Table of crystals that contain tantalum with computed shear modulus, Poisson's ratio, transverse speed of sound and elastic constant C11

The table below lists shear modulus, Poisson's ratio, transverse speed of sound and elastic constant C11 for 9 crystals that contain tantalum, all calculated with PET-OMat-S in UPET 0.3.1.

<table>
<tr><th>crystal</th><th>structure</th><th>shear modulus (GPa)</th><th>Poisson's ratio</th><th>transverse speed of sound (km/s)</th><th>C11 (GPa)</th></tr>
<tr><td>TaCu3Se4</td><td>I-42m</td><td>17</td><td>0.380</td><td>1.6</td><td>80.40</td></tr>
<tr><td>TaNbMo</td><td>P3m1</td><td>51</td><td>0.383</td><td>2.1</td><td>272.24</td></tr>
<tr><td>TiTaAl2Co4</td><td>P4/mmm</td><td>68</td><td>0.329</td><td>2.8</td><td>221.18</td></tr>
<tr><td>Zr3Ta3NiGe2</td><td>P-62m</td><td>71</td><td>0.299</td><td>2.6</td><td>254.00</td></tr>
<tr><td>HfTaSi</td><td>P3_212</td><td>73</td><td>0.295</td><td>2.5</td><td>247.03</td></tr>
<tr><td>TaMoN</td><td>P3m1</td><td>78</td><td>0.358</td><td>2.5</td><td>350.92</td></tr>
<tr><td>TiTaCo3Ru3</td><td>P4mm</td><td>93</td><td>0.316</td><td>2.9</td><td>291.63</td></tr>
<tr><td>TaNbCo12Mo2</td><td>P-6m2</td><td>115</td><td>0.284</td><td>3.3</td><td>394.40</td></tr>
<tr><td>TaCo6W</td><td>P-6m2</td><td>124</td><td>0.281</td><td>3.1</td><td>423.45</td></tr>
</table>

At one end of the elastic constant C11 range we find TaCo6W with 423.45 GPa, and at the other end TaCu3Se4 with 80.40 GPa. There is a clear tendency in the table for a higher shear modulus to come with a higher elastic constant C11. The tendency does not hold for HfTaSi compared with TaNbMo. Although the shear modulus of HfTaSi is higher, at 73 GPa against 51 GPa, its elastic constant C11 of 247.03 GPa is lower than the 272.24 GPa of TaNbMo. A mean elastic constant C11 of 332.66 GPa holds for the 4 crystals that contain cobalt, while the rest average 240.92 GPa.